### Surface energy, work function and density of states near the Fermi level in films that contain tungsten, calculated values

This entry gives surface energy, work function and density of states near the Fermi level for 14 films that contain tungsten. The values come from PBEsol calculations in VASP.

```
crystal          crystal structure    film  surface energy (J/m²)  work function (eV)  DOS within 0.2 eV of the Fermi level (states/eV per atom)
Nb2W5(001)                    C2/m  10.5 Å                   3.70               3.958                                                      0.855
W2Mo3(100)                    C2/m   7.0 Å                   3.62               4.220                                                      0.870
NbWMo(100)                    Fmm2   4.8 Å                   3.57               4.039                                                      1.412
Ti2WMoC4(010)                 C2/m   7.6 Å                   3.38               4.200                                                      0.537
WMo(010)                      Imma   8.9 Å                   3.35               4.777                                                      0.815
WMo6(11-20)                    R-3  17.6 Å                   3.31               4.315                                                      0.681
HfWC(11-20)                   P3m1   6.2 Å                   3.28               3.497                                                      0.639
Ta2WMo(010)                   Immm   6.9 Å                   3.00               4.875                                                      0.906
CoWP(010)                     Pnma   5.6 Å                   2.84               4.961                                                      0.946
Zr3Ru2WSi3(010)               Amm2  17.7 Å                   2.74               4.026                                                      0.523
TiW(001)                    P2_1/m  15.4 Å                   2.52               3.464                                                      1.339
ZrWN2(11-20)                 P-6m2   7.3 Å                   1.14               2.897                                                      0.283
IrWO4(010)                    Cmmm  13.4 Å                   1.04               4.907                                                      0.356
WPb2(0001)                  P6_222   7.6 Å                   0.77               4.268                                                      1.256
```

Density of states near the Fermi level says little about surface energy in this set. No clear pattern shows. For density of states near the Fermi level, the top value is 1.412 states/eV per atom, for NbWMo(100). The bottom value is 0.283 states/eV per atom, for ZrWN2(11-20).